### Outward shift of the neighbours, defect formation energy and maximum shift of a host atom of point defects in crystals that contain selenium

I ran rev-vdW-DF2 calculations in VASP for 10 point defects in crystals that contain selenium and collected their outward shift of the neighbours, defect formation energy and maximum shift of a host atom in the table below.

| crystal | crystal structure | defect | mean outward shift of neighbours (Å) | defect formation energy (eV) | max. shift of a host atom (Å) |
|---|---|---|---|---|---|
| ZrTiSeS3 | P3m1 | Se vacancy, cell of 23 atoms | 0.22 | 2.373 | 0.23 |
| TiMoTe2Se2 | P3m1 | Te-on-Se antisite (next to 3 Mo), cell of 24 atoms | 0.05 | 0.513 | 0.05 |
| CrPtSe4 | P-3m1 | Pt-on-Cr antisite, cell of 24 atoms | 0.02 | 0.345 | 0.03 |
| Pt3Te2Se2S2 | P3m1 | Se vacancy (site 2 of 2), cell of 35 atoms | -0.03 | 1.919 | 0.13 |
| GeSb2Te2Se2 | R3m | Sb-on-Te antisite (6-fold site), cell of 28 atoms | -0.05 | -0.482 | 0.40 |
| Mo4Te7Se | Pm | Mo vacancy (site 1 of 4), cell of 23 atoms | -0.05 | 2.928 | 0.43 |
| ZrTiSe2S2 | P-3m1 | Zr vacancy, cell of 23 atoms | -0.06 | 6.630 | 0.06 |
| W4Te3Se5 | Pm | Se vacancy (site 1 of 5), cell of 23 atoms | -0.10 | 3.452 | 0.13 |
| WMoTeSe3 | P3m1 | Mo-on-Te antisite (next to 3 W), cell of 36 atoms | -0.17 | 3.591 | 0.19 |
| NbMoSe4 | P-6m2 | Mo-on-Se antisite (next to 3 Mo), cell of 24 atoms | -0.21 | 4.469 | 0.27 |

I find the largest outward shift of the neighbours for the Se vacancy in ZrTiSeS3, 0.22 Å, and the smallest outward shift of the neighbours for the Mo-on-Se antisite in NbMoSe4, -0.21 Å. The data show an inverse link between outward shift of the neighbours and defect formation energy, although some crystals may not follow it.

One exception is the Se vacancy in ZrTiSeS3: its outward shift of the neighbours is larger than that of the Sb-on-Te antisite in GeSb2Te2Se2 (0.22 Å against -0.05 Å), yet its defect formation energy is higher (2.373 eV against -0.482 eV). A further counterexample is the Zr vacancy in ZrTiSe2S2 compared with the Mo-on-Te antisite in WMoTeSe3. The outward shift of the neighbours of the Zr vacancy in ZrTiSe2S2 is larger (-0.06 Å vs. -0.17 Å), while its defect formation energy of 6.630 eV is higher than the 3.591 eV I computed for the Mo-on-Te antisite in WMoTeSe3. Crystals that contain titanium (3 of them) average 0.07 Å in outward shift of the neighbours, while the remaining ones average -0.08 Å.

The defect energies apply to neutral defects and to atoms exchanged with the pure elements.